Below are the density of states near the Fermi level, surface energy and work function for 9 films that contain silicon. All values are my own calculations, done with r2SCAN in VASP 6.6.1.

| crystal | crystal structure | film | DOS within 0.2 eV of the Fermi level (states/eV per atom) | surface energy (J/m²) | work function (eV) |
|---|---|---|---|---|---|
| BaPt4Si4(100) | I4/m | 16.9 Å | 0.29 | 1.26 | 4.2 |
| TaAlSiC(11-20) | R3m | 9.1 Å | 0.31 | 1.92 | 4.1 |
| Co2PdSi6(10-10) | P-3m1 | 13.1 Å | 0.32 | 1.75 | 5.0 |
| CaSi2(11-20) | R-3m | 3.9 Å | 0.46 | 0.91 | 3.6 |
| TiSi2(110) | Fddd | 8.2 Å | 0.54 | 2.30 | 4.0 |
| NiRuSiGe(100) | P2_1 | 4.6 Å | 0.57 | 1.98 | 4.4 |
| LaNi2Si(11-20) | R-3m | 8.0 Å | 0.77 | 1.53 | 3.6 |
| ThOs2Si2(100) | I4/mmm | 4.2 Å | 0.81 | 2.42 | 4.7 |
| V2SiC(11-20) | R-3m | 7.2 Å | 0.84 | 2.40 | 3.9 |

Of all entries, ThOs2Si2(100) comes out with the highest surface energy (2.42 J/m²). The lowest surface energy is that of CaSi2(11-20), at 0.91 J/m². Sorting by density of states near the Fermi level roughly sorts by surface energy too, since higher densities of states near the Fermi level tend to come with higher surface energies. I note CaSi2(11-20) against TaAlSiC(11-20) as an exception: the density of states near the Fermi level is 0.46 states/eV per atom vs. 0.31 states/eV per atom, so the density of states near the Fermi level of CaSi2(11-20) is higher, while its surface energy, 0.91 J/m², is lower than the 1.92 J/m² I get for TaAlSiC(11-20).